Films with (100) faces: calculated ionisation energy and band gap

The values in the table below are the ionisation energy and band gap of 14 films with (100) faces, calculated with PBE+D4 using CP2K. I should add that the structures used here had already been relaxed with PBEsol.

| crystal | crystal structure | film | ionisation energy (eV) | band gap (eV) |
|---|---|---|---|---|
| In5Sb2As3(100) | I-4m2 | 8.9 Å | 4.61 | 0.7 |
| Ga3In3SbAs5(100) | – | 12 Å, Sb at the surface | 4.85 | 1.0 |
| AlGa4As5(100) | I-4 | 9.0 Å | 4.87 | 0.8 |
| Ga3In3As5N(100) | – | 12 Å, N at the surface | 4.92 | 0.6 |
| GaInAs2(100) | – | 12 Å, As at the surface | 4.98 | 0.9 |
| Cd3Hg2Te5(100) | I-4m2 | 9.2 Å | 5.06 | 1.2 |
| In3AsP2(100) | I-4m2 | 8.4 Å | 5.15 | 1.1 |
| MgZn2Te2Se(100) | Imm2 | 6.4 Å | 5.16 | 1.7 |
| Al5As3P2(100) | Imm2 | 5.9 Å | 5.49 | 0.2 |
| Zn2HgSeS2(100) | Imm2 | 5.9 Å | 5.71 | 1.7 |
| CsCNO(100) | Pnma | 11.7 Å | 5.77 | 4.4 |
| Zn3SeS2(100) | Imm2 | 5.8 Å | 5.87 | 2.3 |
| Ga2O3(100) | C2/m | 11.9 Å | 7.02 | 2.2 |
| SiO2(100) | Pna2_1 | 5.1 Å | 8.65 | 6.8 |

The ionisation energy follows the band gap fairly well, in the sense that crystals whose band gap is larger mostly have a higher ionisation energy too. Not every pair fits, though. Ga3In3SbAs5(100) has a band gap of 1.0 eV and Al5As3P2(100) one of 0.2 eV, so Ga3In3SbAs5(100) is the one with the larger band gap, and still its ionisation energy of 4.85 eV is lower than the 5.49 eV of Al5As3P2(100). The mean ionisation energy is 7.15 eV for the 3 crystals that contain oxygen and 5.15 eV for all the others.